## Calculated electronic permittivity, band gap and static permittivity for crystals of three elements

The electronic permittivity, band gap and static permittivity given below for 8 crystals of three elements come from calculations with PBEsol in the unnamed code.

```
crystal          electronic relative permittivity  band gap (eV)  static relative permittivity
NbBiO4 (P2/c)                                7.00          2.228                          51.4
Hf3SnO8 (P2)                                 4.74          3.747                          20.0
AlSbO3 (R3m)                                 5.34          2.953                          19.4
In2SeS2 (Cc)                                 6.90          1.390                          13.0
Li3BiS3 (R3c)                                6.42          2.493                          12.6
Al5GaAs6 (Pmm2)                             10.10          1.321                          12.1
AgPN2 (I-42d)                                6.21          1.960                          11.7
ZnAl2Se4 (I-4)                               6.60          2.203                           9.2
```

The band gap and the electronic permittivity broadly move in opposite directions: a larger band gap usually comes with a lower electronic permittivity. NbBiO4 and AgPN2 run against this tendency. Although the band gap of NbBiO4 is larger, 2.228 eV as against 1.960 eV, its electronic permittivity (7.00) is higher than that of AgPN2 (6.21).

Averaged over the 3 crystals that contain oxygen, the band gap is 2.976 eV, whereas the remaining crystals average 1.873 eV. Of all the crystals listed, Hf3SnO8 has the largest band gap (3.747 eV) and Al5GaAs6 the smallest (1.321 eV).